Crystals of space group F-43m: formation energy and mean nearest-neighbour distance

The table below gives the formation energy and mean nearest-neighbour distance of 12 crystals of space group F-43m, calculated with r2SCAN in VASP 6.6.1.

| crystal | formation energy (eV/atom) | mean nearest-neighbour distance (Å) |
|---|---|---|
| Be4TeO7 | -2.413 | 1.652 |
| AlGaOs4O8 | -0.861 | 1.913 |
| KAgGeF6 | -2.490 | 2.010 |
| BaNaHfNbO6 | -3.256 | 2.177 |
| NaLaZrHfO6 | -3.454 | 2.212 |
| Al5CuS8 | -1.190 | 2.303 |
| MgSc4ZnS8 | -1.964 | 2.449 |
| Li2AlPd | -0.520 | 2.628 |
| Li2InCu | -0.252 | 2.718 |
| Mg2AlTl | 0.178 | 3.068 |
| Mg2GaTl | 0.108 | 3.079 |
| Mg2InTl | 0.061 | 3.180 |

As a rule, the crystals with a higher formation energy also have a larger mean nearest-neighbour distance, though the rule is not strict. The tendency does not hold everywhere. Take Be4TeO7 and NaLaZrHfO6: Be4TeO7 has the higher formation energy, -2.413 eV/atom against -3.454 eV/atom, but its mean nearest-neighbour distance of 1.652 Å is smaller than the 2.212 Å of NaLaZrHfO6. If we sort the table by formation energy, Mg2AlTl comes out on top with 0.178 eV/atom and NaLaZrHfO6 at the bottom with -3.454 eV/atom.